# Crystals that contain calcium: computed formation energy and band gap on the k-point mesh

We calculated the formation energy and band gap on the k-point mesh of 14 crystals that contain calcium. The method was PBE+U, and the program was VASP 6.6.1. The results are in the table. A gap below 0.1 eV counts as zero.

\begin{tabular}{lrrr}
\hline
crystal & structure & formation energy (eV/atom) & gap on the k-point mesh (eV) \\
\hline
Sr3CaMn4O12 & C2 & -2.460 & 0.0 \\
Ca2CoOsO6 & P2\_1/c & -2.288 & 0.0 \\
Ca5Cr5O14 & P-3m1 & -2.610 & 0.0 \\
CaFeCuF6 & P-31c & -2.839 & 0.2 \\
CaCo3Pt4O12 & Im-3 & -1.269 & 0.4 \\
Ca3TiMn2O8 & P1 & -2.924 & 0.4 \\
Ca2CoSn2O7 & P-42\_1m & -2.235 & 0.8 \\
Ca2CrOF6 & Cc & -3.463 & 0.9 \\
CaCoSn2O6 & C2/c & -2.157 & 1.2 \\
Ba3CaCo2O6 & Cm & -2.388 & 1.6 \\
Ca2FeMoO6 & P2\_1/c & -2.601 & 1.8 \\
NaCaNiF6 & P-31c & -2.962 & 2.4 \\
Ca2CoAs2O8 & C2/m & -2.285 & 2.6 \\
Ca2CoSi2O7 & P-42\_1m & -3.080 & 3.3 \\
\hline
\end{tabular}

Knowing the band gap on the k-point mesh did not help to predict the formation energy here. The two were not clearly related.